Degree of spin polarisation near the Fermi level, maximum atomic spin moment and density of states near the Fermi level of crystals that contain iridium

Listed below are the degree of spin polarisation near the Fermi level, maximum atomic spin moment and density of states near the Fermi level of 6 crystals that contain iridium, as calculated with LDA in VASP. The structures used here come from an earlier relaxation with PBEsol. No calculation is involved in the mean atomic mass. It is fixed by the formula.

```
crystal     structure  degree of spin polarisation (%)  max. spin moment of an atom (μB)  mean atomic mass (u)  DOS within 0.2 eV of the Fermi level (states/eV per atom)
Mn2IrGe         F-43m                               92                              2.78                 93.68                                                        0.8
AlCoCuIr        I-4m2                               35                              1.09                 85.42                                                        1.1
Mn2Ni3Ir3        P4mm                               19                              2.56                107.83                                                        0.9
Fe2CoIr          Cmmm                               11                              2.52                 90.71                                                        1.0
Co3Ir           P-6m2                                5                              1.58                 92.25                                                        1.4
ZrIrMo2Si4         Pm                                3                              0.31                 73.46                                                        0.8
```

In most cases, the crystal with the larger maximum atomic spin moment also has the higher degree of spin polarisation near the Fermi level. An exception: Fe2CoIr has a maximum atomic spin moment of 2.52 μB and AlCoCuIr one of 1.09 μB, so the maximum atomic spin moment of Fe2CoIr is larger. Even so, the degree of spin polarisation near the Fermi level of Fe2CoIr (11 %) is lower than that of AlCoCuIr (35 %). Mn2IrGe has the highest degree of spin polarisation near the Fermi level of all entries (92 %), while ZrIrMo2Si4 has the lowest (3 %).